Results for point defects in crystals that contain antimony: distance to the site's neighbours and substitution energy

With PBEsol in GPAW, the distance to the site's neighbours and substitution energy were calculated for 17 point defects in crystals that contain antimony, and the table collects the results.

```
crystal,crystal structure,defect,mean distance to neighbours (Å),substitution energy (eV)
SnBiSbSe4,–,"Cd-doped, sheet, cell of 28 atoms",2.888,0.3
BiSb3Te3S3,–,"Sn-doped, sheet, cell of 20 atoms",2.873,0.0
Ga3SbAs2,P3m1,"Sn-doped, cell of 24 atoms",2.588,0.5
Ga3Sb2As,I-4m2,"Se-doped, cell of 30 atoms",2.618,0.1
Na2Mg2SbAs,Pmma,"Te-doped, cell of 24 atoms",3.182,0.1
TiSb2,I4/mcm,"As-doped, cell of 24 atoms",2.800,-0.1
LiZnSb,P6_3mc,"Ga-doped, cell of 24 atoms",2.820,0.7
Li3Sb,P6_3/mmc,"Pb-doped, cell of 24 atoms",3.113,1.9
BiSbTe3,–,"Mn-doped, sheet, cell of 20 atoms",2.784,0.8
AlSb,Pa-3,"Hg-doped, cell of 32 atoms",2.804,0.4
B5Sb2AsP2,R3m,"Bi-doped, cell of 30 atoms",2.261,1.2
AlGa3SbAs3,Pmm2,"Si-doped, cell of 32 atoms",2.417,1.4
Bi3SbTe6,–,"Sn-doped, sheet, cell of 20 atoms",3.062,0.3
AlInSbAs,R3m,"S-doped, cell of 28 atoms",2.595,0.2
Nb6BiSb,Pm-3,"Cd-doped, cell of 32 atoms",2.948,2.4
InBi2SbTe6,–,"P-doped, sheet, cell of 20 atoms",2.619,1.3
Ga8SbAs7,R3m,"Zn-doped, cell of 48 atoms",2.438,0.5
```

The values of substitution energy and distance to the site's neighbours in the table appear unrelated. The 4 crystals that contain gallium have a mean distance to the site's neighbours of 2.515 Å, the others one of 2.827 Å. In the table, the largest distance to the site's neighbours belongs to Te-doped Na2Mg2SbAs (3.182 Å) and the smallest distance to the site's neighbours to Bi-doped B5Sb2AsP2 (2.261 Å). Energies are for neutral defects whose atoms are exchanged with the pure elements.